**Minimum optical phonon frequency and maximum zone-centre phonon frequency without LO shift of crystals that contain platinum from calculation**

We calculate the minimum optical phonon frequency and maximum zone-centre phonon frequency without LO shift of 13 crystals that contain platinum with PET-OMat-S, using UPET, and collect the results in the table below.

```
crystal      structure  min. optical phonon at Γ (cm⁻¹)  max. phonon at Γ, no LO shift (cm⁻¹)
ZnNiAuPt         F-43m                               95                                   179
Co3PdPt3            R3                               98                                   200
NiPtIr2           Pmmm                               93                                   212
MnFePdPt          Pmmm                              101                                   231
FeCo2Pt4          R-3m                               39                                   245
Mn3Fe5Pt2         R-3m                               80                                   267
Co2Ni2Pt           R3m                               67                                   275
FePtGe2           P2_1                               75                                   276
Al6CuPt          P-6m2                             -197                                   354
ZrPtSi2         Pmn2_1                               85                                   355
PdPtSi2             Pm                               38                                   395
Co3PtRu2Si3       Amm2                              -62                                   455
HfPtRuSi2        I-4m2                               67                                   558
```

You can see a tendency for the minimum optical phonon frequency to be lower where the maximum zone-centre phonon frequency without LO shift is higher. The tendency breaks for ZrPtSi2 and FeCo2Pt4. With 355 cm⁻¹ against 245 cm⁻¹, the maximum zone-centre phonon frequency without LO shift of ZrPtSi2 is higher, yet its minimum optical phonon frequency (85 cm⁻¹) is higher than that of FeCo2Pt4 (39 cm⁻¹). The minimum optical phonon frequency ranges from -197 cm⁻¹ for Al6CuPt up to 101 cm⁻¹ for MnFePdPt. The maximum zone-centre phonon frequency without LO shift is 354 cm⁻¹ for Al6CuPt and 355 cm⁻¹ for ZrPtSi2, almost equal. The minimum optical phonon frequency, however, is -197 cm⁻¹ for Al6CuPt and 85 cm⁻¹ for ZrPtSi2. Look for negative values in the frequency column. The table lists imaginary frequencies as negative numbers, and any such entry means that the structure is unstable in this form. Keep in mind that the calculations say nothing about whether each crystal can actually be made, and some exist only on paper.